Calculations with PBEsol in VASP 6.6.1 gave the volume per atom, formation energy and density of states near the Fermi level of 9 crystals of space group R3m, which are collected in this table.

```
crystal     volume per atom (Å³)  formation energy (eV/atom)  DOS within 0.2 eV of the Fermi level (states/eV per atom)
ZrHf2Nb2N5                  11.1                      −1.688                                                       0.33
Zn3Cu2O5                    11.5                      −1.063                                                       0.54
GaInCuO4                    11.6                      −1.412                                                       0.32
Al2NiCu4Ag                  12.5                      −0.168                                                       0.31
Si5SnC4                     13.8                       0.820                                                       0.23
LaCu4Pd                     15.5                      −0.243                                                       0.51
InAgSe2                     27.5                      −0.306                                                       0.18
Ga4InBi3P2                  27.9                      −0.017                                                       0.12
ZnSnSb2                     30.9                       0.005                                                       0.13
```

The largest volume per atom in the table, 30.9 Å³, was found for ZnSnSb2. The smallest, 11.1 Å³, was found for ZrHf2Nb2N5. Where the density of states near the Fermi level was higher, the volume per atom was usually smaller. LaCu4Pd and GaInCuO4 went against this. With a density of states near the Fermi level of 0.51 states/eV per atom, LaCu4Pd exceeded GaInCuO4, at 0.32 states/eV per atom, yet the volume per atom of LaCu4Pd was 15.5 Å³ and thus larger than the 11.6 Å³ of GaInCuO4.